# A table of crystals of space group P-3m1 and their mean nearest-neighbour distance and density

We calculated the mean nearest-neighbour distance and density for 9 crystals of space group P-3m1 with PBE+D3(BJ) in CP2K, and the results are listed below. You do not need a calculation for the mean atomic mass: it comes straight from the formula.

| crystal | mean atomic mass (u) | mean nearest-neighbour distance (Å) | density (g/cm³) |
|---|---|---|---|
| Mg6SeSO4 | 27 | 2.2750 | 3.55 |
| Li2AgHF2 | 27 | 2.0928 | 4.42 |
| AlGaCu2O4 | 36 | 1.8981 | 5.61 |
| BaLi2S2 | 43 | 2.5538 | 3.21 |
| BaMg2P2 | 50 | 2.7471 | 3.32 |
| In2SeS2 | 75 | 2.5142 | 4.57 |
| Cs6Cu2SO | 97 | 3.1221 | 3.49 |
| LaAl2Pb2 | 121 | 2.9228 | 7.25 |
| BiSe | 144 | 2.9448 | 8.16 |

Of all the crystals in the table, Cs6Cu2SO has the largest mean nearest-neighbour distance, 3.1221 Å, and AlGaCu2O4 has the smallest, 1.8981 Å. Crystals with a larger mean nearest-neighbour distance mostly have a higher mean atomic mass as well. Here is one case that does not fit: the mean nearest-neighbour distance is 2.2750 Å for Mg6SeSO4 and 1.8981 Å for AlGaCu2O4, while the mean atomic mass is 27 u for Mg6SeSO4 and 36 u for AlGaCu2O4, so Mg6SeSO4 has the lower mean atomic mass of the two.